# Calculated Fermi velocity and density of states near the Fermi level for crystals that contain antimony

The table lists Fermi velocity and density of states near the Fermi level for 6 crystals that contain antimony, calculated with AM05 in Quantum ESPRESSO. Geometries come from an earlier relaxation with PBE. Mean atomic mass comes from the formula alone, not from the calculations.

| crystal | mean Fermi velocity (×10⁵ m/s) | DOS within 0.2 eV of the Fermi level (states/eV per atom) | mean atomic mass (u) |
|---|---|---|---|
| FeSb (NiAs type) | 2.871 | 1.01 | 88.80 |
| NiSb (NiAs type) | 5.940 | 0.55 | 90.23 |
| WMoSb2 (P-6m2) | 4.877 | 0.53 | 130.83 |
| PdSb (NiAs type) | 7.518 | 0.48 | 114.09 |
| PtSb (NiAs type) | 7.488 | 0.48 | 158.42 |
| InBSbP (Pmm2) | 6.866 | 0.45 | 69.59 |

In most cases a higher density of states near the Fermi level comes with a lower Fermi velocity. PdSb and InBSbP run against this: PdSb has the higher density of states near the Fermi level (0.48 states/eV per atom against 0.45 states/eV per atom), yet its Fermi velocity is higher, 7.518 ×10⁵ m/s against 6.866 ×10⁵ m/s. The Fermi velocity is highest for PdSb and lowest for FeSb, at 7.518 ×10⁵ m/s and 2.871 ×10⁵ m/s.